### Table of densities of states near the Fermi level for crystals of two elements

This table holds densities of states near the Fermi level for 9 crystals of two elements. The values come from LDA calculations in SIESTA. Geometries were relaxed with PBEsol in a preceding step. Unlike the other columns, the mean atomic mass follows directly from the formula.

| crystal | structure | DOS within 0.2 eV of the Fermi level (states/eV per atom) | mean atomic mass (u) |
|---|---|---|---|
| FePd | CsCl type | 1.57 | 81 |
| FeNi2 | Pmmm | 1.05 | 58 |
| CoSe | NiAs type | 0.98 | 69 |
| AgW4 | I4/mmm | 0.89 | 169 |
| FeO | rock salt | 0.67 | 36 |
| HfAl | Cmcm | 0.60 | 103 |
| In5Sn | R32 | 0.49 | 115 |
| Pt2Ge | P-62m | 0.23 | 154 |
| Si7Sn | P3m1 | 0.11 | 39 |

There is no evident relation between density of states near the Fermi level and mean atomic mass in these data. The highest density of states near the Fermi level belongs to FePd, the lowest to Si7Sn. The density of states near the Fermi level averages 1.10 states/eV per atom over the 3 crystals that contain iron and 0.55 states/eV per atom over all others.